**Calculated density, lattice parameter c and volume per atom for crystals of space group P6_3cm**

Here you find calculated density, lattice parameter c and volume per atom for 8 crystals of space group P6_3cm. The method is MACE-MPA-0, and the program is MACE 0.3.16.

```
crystal,density (g/cm³),c (Å),volume per atom (Å³)
Li8SiO6,2.1,10.79,9.38
YAgO3,5.7,11.57,14.24
Li8GeO6,2.5,10.89,9.75
Li8IrO6,3.8,10.84,10.04
Li8TiO6,2.2,10.94,9.93
Li8RhO6,2.9,10.75,9.76
ScAgO3,5.3,11.43,12.67
Li8CoO6,2.4,10.85,9.68
```

Li8RhO6 has the smallest lattice parameter c of all entries. YAgO3 has the largest lattice parameter c. As a rule, a larger lattice parameter c comes with a larger volume per atom. There may be exceptions. Compare Li8GeO6 (lattice parameter c 10.89 Å, volume per atom 9.75 Å³) with Li8IrO6 (lattice parameter c 10.84 Å, volume per atom 10.04 Å³). Li8GeO6 has the larger lattice parameter c, yet the smaller volume per atom. There is a further exception. Li8CoO6 has a larger lattice parameter c than Li8RhO6, 10.85 Å against 10.75 Å. Its volume per atom, however, is smaller. The values are 9.68 Å³ for Li8CoO6 and 9.76 Å³ for Li8RhO6. Going down a group gives this series: Li8CoO6 10.85 Å, Li8RhO6 10.75 Å, Li8IrO6 10.84 Å. The lattice parameter c shows no steady rise or fall.